Calculated lattice parameter a, lattice parameter b and formation energy for crystals of space group P2/m that contain selenium

Entries: 8 crystals of space group P2/m that contain selenium. Columns: lattice parameter a, lattice parameter b and formation energy, as calculated with vdW-DF-cx in SIESTA. The mean atomic mass is not a calculated result. It follows from the formula.

```
crystal     a (Å)  b (Å)  mean atomic mass (u)  formation energy (eV/atom)
WPbSe4       5.73   3.55                117.82                       -0.24
PtWSe4       5.62   3.54                115.80                       -0.16
HfTaSe4      6.19   3.60                112.55                       -1.07
WSnSe4       5.80   3.60                103.07                       -0.30
PdWSe4       5.62   3.51                101.02                       -0.19
CaY2Te2Se2   7.14   4.26                 90.15                       -1.80
GeSnSe4      6.08   3.78                 84.54                       -0.27
ZrTiSn2Se8   6.08   3.76                 84.02                       -0.80
```

As a rule, though not without exceptions, a crystal with a higher formation energy has a smaller lattice parameter a. GeSnSe4 and WSnSe4 run against this: GeSnSe4 has the higher formation energy (-0.27 eV/atom against -0.30 eV/atom), yet its lattice parameter a is larger, 6.08 Å against 5.80 Å. The formation energy ranges from -1.80 eV/atom for CaY2Te2Se2 to -0.16 eV/atom for PtWSe4. Crystals that contain tungsten, 4 in all, show a mean formation energy of -0.22 eV/atom. For the others the mean is -0.99 eV/atom.